### Summary of formation energy, Grüneisen parameter and transverse speed of sound for crystals that contain barium

Listed below are 9 crystals that contain barium together with their formation energy, Grüneisen parameter and transverse speed of sound. These values were obtained from PET-OMAD-S calculations in UPET.

```
crystal      structure  formation energy (eV/atom)  Grüneisen parameter at 300 K  transverse speed of sound (km/s)
BaSr2Hg3         P-3m1                     -0.5570                          1.70                               1.4
BaAlGeH           P3m1                     -0.5544                          1.33                               2.7
Ba3Sr            Fm-3m                      0.0023                          0.32                               1.2
BaSr3Br2N2          Pm                     -1.3897                          1.67                               2.3
BaSr3Cl8         Pm-3m                     -2.5633                          1.85                               2.0
BaLiSb        P6_3/mmc                     -0.9549                          1.37                               2.2
BaMg2SbAs         C2/m                     -0.8465                          1.34                               2.5
Ba4TeS3          Pm-3m                     -1.9521                          1.64                               2.2
Ba2Mg4BiAs3         Cm                     -0.8428                          1.31                               2.4
```

At 0.0023 eV/atom, the formation energy of Ba3Sr is the highest in this set. That of BaSr3Cl8, at -2.5633 eV/atom, is the lowest. In general, crystals with a larger Grüneisen parameter have a lower formation energy, although the relation is not strict. This does not hold for BaSr2Hg3 and BaLiSb. The Grüneisen parameter is 1.70 for BaSr2Hg3 and 1.37 for BaLiSb, whereas the formation energy is -0.5570 eV/atom for BaSr2Hg3 and -0.9549 eV/atom for BaLiSb, so that the formation energy of BaSr2Hg3 is higher.